Listed below are the elastic constant C11 and Young's modulus of 7 crystals that contain sodium. The values were calculated with SIESTA 5.4.2 at the LDA level. Unlike the other quantities, the mean atomic mass is fixed by the chemical formula and requires no calculation.

```
crystal,structure,mean atomic mass (u),C11 (GPa),Young's modulus (GPa)
NaAu2,cubic Laves,139.0,128.5,94.6
CsNa2Bi,Heusler,97.0,40.3,28.3
CsNa2Sb,Heusler,75.2,45.1,28.5
BaNa2S2,P-3m1,49.5,72.6,59.3
NaLiBr2,P4/mmm,47.4,51.2,43.1
Na2Li2TeSe,R3m,44.4,44.0,33.8
NaLi5As2,P3m1,25.9,88.7,68.2
```

With 94.6 GPa, the Young's modulus of NaAu2 is the highest in the set. The lowest Young's modulus, 28.3 GPa, is calculated for CsNa2Bi. In most cases, the Young's modulus is higher where the elastic constant C11 is higher. An exception is provided by CsNa2Sb and Na2Li2TeSe: CsNa2Sb has the higher elastic constant C11 (45.1 GPa against 44.0 GPa), yet its Young's modulus is lower (28.5 GPa against 33.8 GPa).